The table below lists the Young's modulus and elastic constant C12 of 14 crystals of space group R3m, all calculated with PBE in VASP.

\begin{tabular}{lrr}
\hline
crystal & Young's modulus (GPa) & C12 (GPa) \\
\hline
BiSb7 & 51 & 23.5 \\
AlGa3InSb5 & 64 & 27.0 \\
MnCdTe2 & 34 & 29.9 \\
AlIn4As4P & 72 & 34.7 \\
MgZnSe2 & 53 & 35.7 \\
In5AsP4 & 76 & 36.9 \\
Ga2In3As3P2 & 76 & 37.9 \\
Al4SbAs2P & 94 & 38.4 \\
MgHgS2 & 47 & 42.2 \\
AlCuSeS & 58 & 55.9 \\
SiPbC2 & 223 & 68.7 \\
Zr2Co2SbAs & 198 & 88.8 \\
Ti2InNi2P & 167 & 94.4 \\
TaNbMo3 & 243 & 161.3 \\
\hline
\end{tabular}

One trend stands out: when the Young's modulus is higher, the elastic constant C12 is in most cases higher too. Looking closely, AlIn4As4P and MgHgS2 do not fit the pattern. The Young's modulus is 72 GPa for AlIn4As4P and 47 GPa for MgHgS2, while the elastic constant C12 is 34.7 GPa for AlIn4As4P and 42.2 GPa for MgHgS2, so the elastic constant C12 of AlIn4As4P is lower.

Likewise, comparing In5AsP4 and AlCuSeS shows that the tendency does not always hold. The Young's modulus is higher for In5AsP4 (76 GPa) than for AlCuSeS (58 GPa), but the elastic constant C12 is lower for In5AsP4 (36.9 GPa) than for AlCuSeS (55.9 GPa). The highest Young's modulus belongs to TaNbMo3, at 243 GPa. At the other end sits MnCdTe2, whose Young's modulus of 34 GPa is the lowest in the table.